### Mean nearest-neighbour distance, band gap and effective electron mass in a set of crystals that contain beryllium

This entry holds the mean nearest-neighbour distance, band gap and effective electron mass of 9 crystals that contain beryllium, as calculated with r2SCAN+rVV10 in the unnamed plane-wave code.

```json
[
  {"crystal": "ZnBe3Se3S", "structure": "R3m", "mean nearest-neighbour distance (Å)": 2.20, "band gap (eV)": 2.98, "electron mass (mₑ)": 0.393},
  {"crystal": "Be4CdSe2S3", "structure": "R3m", "mean nearest-neighbour distance (Å)": 2.16, "band gap (eV)": 2.54, "electron mass (mₑ)": 0.540},
  {"crystal": "Be4Se3O", "structure": "P-43m", "mean nearest-neighbour distance (Å)": 1.94, "band gap (eV)": 2.00, "electron mass (mₑ)": 0.389},
  {"crystal": "CaBe3O4", "structure": "I-42m", "mean nearest-neighbour distance (Å)": 1.73, "band gap (eV)": 5.73, "electron mass (mₑ)": 0.507},
  {"crystal": "MgBe3O4", "structure": "I-42m", "mean nearest-neighbour distance (Å)": 1.69, "band gap (eV)": 6.68, "electron mass (mₑ)": 0.477},
  {"crystal": "Be3CoO4", "structure": "I-42m", "mean nearest-neighbour distance (Å)": 1.69, "band gap (eV)": 1.69, "electron mass (mₑ)": 1.032},
  {"crystal": "Mg3BeC8", "structure": "Immm", "mean nearest-neighbour distance (Å)": 1.52, "band gap (eV)": 2.65, "electron mass (mₑ)": 0.409},
  {"crystal": "BeSO4", "structure": "F-43m", "mean nearest-neighbour distance (Å)": 1.48, "band gap (eV)": 6.57, "electron mass (mₑ)": 0.690},
  {"crystal": "MgBe3C8", "structure": "Immm", "mean nearest-neighbour distance (Å)": 1.46, "band gap (eV)": 2.10, "electron mass (mₑ)": 0.349}
]
```

Sorting by effective electron mass does not bring the band gaps into any recognisable order. Averaged over the 5 crystals that contain oxygen, the band gap is 4.53 eV. For the rest it is 2.57 eV.